## Table of Young's modulus and volume per atom for crystals that contain fluorine

We calculated the Young's modulus and volume per atom of 12 crystals that contain fluorine. The method was PBE+D3, and the program was SIESTA. The results are in the table.

```json
[
  {"crystal": "Cs2GeF6", "structure": "Fm-3m", "Young's modulus (GPa)": 14, "volume per atom (Å³)": 20.48},
  {"crystal": "BaCaCl2F2", "structure": "R3m", "Young's modulus (GPa)": 22, "volume per atom (Å³)": 23.50},
  {"crystal": "Rb4ClF3", "structure": "Pm-3m", "Young's modulus (GPa)": 26, "volume per atom (Å³)": 27.61},
  {"crystal": "CsRbF2", "structure": "P4/mmm", "Young's modulus (GPa)": 30, "volume per atom (Å³)": 25.48},
  {"crystal": "CsAgF2", "structure": "P4/mmm", "Young's modulus (GPa)": 31, "volume per atom (Å³)": 21.90},
  {"crystal": "CsKF2", "structure": "P4/mmm", "Young's modulus (GPa)": 33, "volume per atom (Å³)": 24.17},
  {"crystal": "BiAsF10", "structure": "P4/m", "Young's modulus (GPa)": 35, "volume per atom (Å³)": 15.20},
  {"crystal": "CsNaF2", "structure": "P4/mmm", "Young's modulus (GPa)": 39, "volume per atom (Å³)": 22.36},
  {"crystal": "RbCaF3", "structure": "cubic perovskite", "Young's modulus (GPa)": 76, "volume per atom (Å³)": 18.27},
  {"crystal": "MgZnPF", "structure": "P-6m2", "Young's modulus (GPa)": 86, "volume per atom (Å³)": 17.55},
  {"crystal": "Rb2CaMgF6", "structure": "Fm-3m", "Young's modulus (GPa)": 86, "volume per atom (Å³)": 15.98},
  {"crystal": "RbMgF3", "structure": "cubic perovskite", "Young's modulus (GPa)": 107, "volume per atom (Å³)": 14.10}
]
```

The volume per atom was largest for Rb4ClF3 (27.61 Å³) and smallest for RbMgF3 (14.10 Å³). A larger volume per atom generally went with a lower Young's modulus. This was a tendency, not a strict rule.

Compare CsKF2 with Cs2GeF6. The volume per atom of CsKF2 was 24.17 Å³, that of Cs2GeF6 was 20.48 Å³. The Young's modulus came to 33 GPa and 14 GPa. So the Young's modulus of CsKF2 was higher, against the tendency. Consider CsNaF2 22.36 Å³, CsKF2 24.17 Å³, CsRbF2 25.48 Å³. Only one element changed, moving down a group. The volume per atom increased every time.